Calculated minimum direct gap and effective hole mass for crystals that contain aluminium

For 8 crystals that contain aluminium, the minimum direct gap and effective hole mass were calculated with r2SCAN using GPAW, and the results are collected in the table. Before these calculations, the structures were relaxed with LDA. The mean atomic mass was taken from the chemical formula and was not calculated.

| crystal | structure | mean atomic mass (u) | minimum direct gap (eV) | hole mass (mₑ) |
|---|---|---|---|---|
| Al3In3As5P | P3m1 | 69 | 1.2 | 0.215 |
| Al4GaP5 | Imm2 | 33 | 1.9 | 0.340 |
| Al2In2As3P | Pm | 67 | 1.4 | 0.394 |
| AlCdS2Cl | P2/m | 48 | 2.3 | 0.802 |
| ScAlGa2S6 | R3 | 40 | 1.6 | 1.011 |
| LuAlGa2S6 | R3 | 53 | 1.7 | 1.117 |
| AlGaO3 | R3c | 29 | 5.1 | 1.496 |
| Al2CoO4 | spinel | 25 | 2.2 | 4.142 |

Al2CoO4 gave the largest effective hole mass of all the crystals listed (4.142 mₑ), and Al3In3As5P gave the smallest effective hole mass (0.215 mₑ). The mean atomic mass and the effective hole mass mostly ran in opposite directions: crystals with a higher mean atomic mass generally showed a smaller effective hole mass. LuAlGa2S6 did not follow this tendency. Its mean atomic mass was higher than that of Al4GaP5 (53 u against 33 u), yet its effective hole mass was larger, at 1.117 mₑ against 0.340 mₑ. We compared the 3 crystals that contain phosphorus with the rest: their mean effective hole mass was 0.316 mₑ, compared with 1.714 mₑ for the others.